**Bulk modulus, formation energy, Young's modulus and mean nearest-neighbour distance of crystals of space group C2**

Below are the bulk modulus, formation energy, Young's modulus and mean nearest-neighbour distance of 19 crystals of space group C2. We calculated them with PET-MAD-S 1.6, using UPET 0.3.1.

```
crystal         bulk modulus (GPa)  formation energy (eV/atom)  Young's modulus (GPa)  mean nearest-neighbour distance (Å)
In4N3F3                        130                       -1.09                 133.41                               2.1578
Mg3ZnSi2Sn2N8                  155                       -0.82                 220.17                               1.8782
Al2Cu2TeS3                      73                       -0.81                  81.79                               2.3233
Mg2ZnCd2HgTe6                   39                       -0.69                  38.89                               2.7471
MgZn3Si2Sn2N8                  166                       -0.63                 228.77                               1.8703
ZnCdCu4Sn2S8                    70                       -0.57                  68.58                               2.3347
ZnCu2SnSe2S2                    66                       -0.53                  71.75                               2.3555
In2Cu2Te3S                      52                       -0.42                  54.10                               2.4664
Ga3In2N5                       166                       -0.42                 213.21                               1.9918
TiVSi3Ge                       144                       -0.40                 281.15                               2.5129
In5As2P3                        61                       -0.38                  71.69                               2.5739
Ti2WMoSi4Ge4                   155                       -0.28                 280.27                               2.5633
ZnBeGe2As2P2                    74                       -0.26                 121.44                               2.2780
CuAg3Hg2Sn2Te8                  43                       -0.19                  33.43                               2.7253
Cd2Ge2As3P                      64                       -0.15                  77.88                               2.4409
Cd2Si2Sb3P                      54                       -0.04                  67.85                               2.4733
W2MoSiGe5                      173                        0.03                 298.11                               2.6079
Ge3Sn3N8                       141                        0.07                 178.55                               1.8855
In4AgAu3I4N4                    57                        0.10                  42.38                               2.3078
```

On the whole, a crystal with a higher Young's modulus also has a higher bulk modulus. This is a tendency, not a law. TiVSi3Ge is an exception. Its Young's modulus is higher than that of Ga3In2N5 (281.15 GPa against 213.21 GPa). Yet its bulk modulus is lower: 144 GPa against 166 GPa. The mean bulk modulus is 141 GPa for the 6 crystals that contain silicon, and 80 GPa for the rest.